Results for point defects in crystals that contain vanadium: distance to the site's neighbours and density of states near the Fermi level

Each of the 17 point defects in crystals that contain vanadium in the table has been treated with r2SCAN in the unnamed code, and the distance to the site's neighbours and density of states near the Fermi level given there are the results of these calculations.

| crystal | crystal structure | defect | mean distance to neighbours (Å) | DOS within 0.4 eV of the Fermi level (states/eV per atom) |
|---|---|---|---|---|
| ZrVN2 | P-3m1 | Ta-doped, −4.5% biaxial strain in the (0001) plane, cell of 36 atoms | 2.26 | 0.501 |
| VRuN | I-4m2 | Se-doped, cell of 30 atoms | 2.39 | 0.734 |
| V3Ir | Pm-3n | Ru-doped, cell of 32 atoms | 2.65 | 0.701 |
| V3Co | Pm-3n | Pt-doped, cell of 32 atoms | 2.64 | 0.996 |
| V3Ge | Pm-3n | 16.7% Mo | 2.77 | 1.024 |
| TaVC2 | P4/mmm | Ti-doped, cell of 32 atoms | 2.14 | 0.457 |
| VGaC2 | P3m1 | Hg-doped, cell of 32 atoms | 2.57 | 0.341 |
| VO2 | P4_2/mnm | C-doped, cell of 24 atoms | 1.93 | 0.327 |
| V3Sn | Pm-3n | 16.7% Mo | 2.88 | 1.073 |
| VB2 | P6/mmm | Al-doped, cell of 24 atoms | 1.94 | 0.384 |
| VIr3 | Cu3Au type | Ru-doped, cell of 32 atoms | 2.68 | 0.590 |
| V3Ni | Pm-3n | Ti-doped, cell of 32 atoms | 2.72 | 1.227 |
| Sr2VO4 | I4/mmm | Bi-doped, cell of 35 atoms | 2.23 | 0.202 |
| VRu | CsCl type | Mo-doped, cell of 32 atoms | 2.75 | 1.243 |
| VWN2 | Imm2 | Mn-doped, cell of 32 atoms | 2.20 | 0.402 |
| Ta2V3Mn | R-3m | 25% Ti | 2.93 | 0.563 |
| NbVN2 | Pmm2 | Ta-doped, cell of 32 atoms | 2.16 | 0.138 |

The distance to the site's neighbours ranges from 1.93 Å for C-doped VO2 to 2.93 Å for Ta2V3Mn with 25% Ti. Where the distance to the site's neighbours is larger, the density of states near the Fermi level is usually higher too. Counter to this trend, the distance to the site's neighbours of Ta2V3Mn with 25% Ti (2.93 Å) is larger than that of Pt-doped V3Co (2.64 Å), and yet the density of states near the Fermi level of Ta2V3Mn with 25% Ti (0.563 states/eV per atom) is lower than that of Pt-doped V3Co (0.996 states/eV per atom).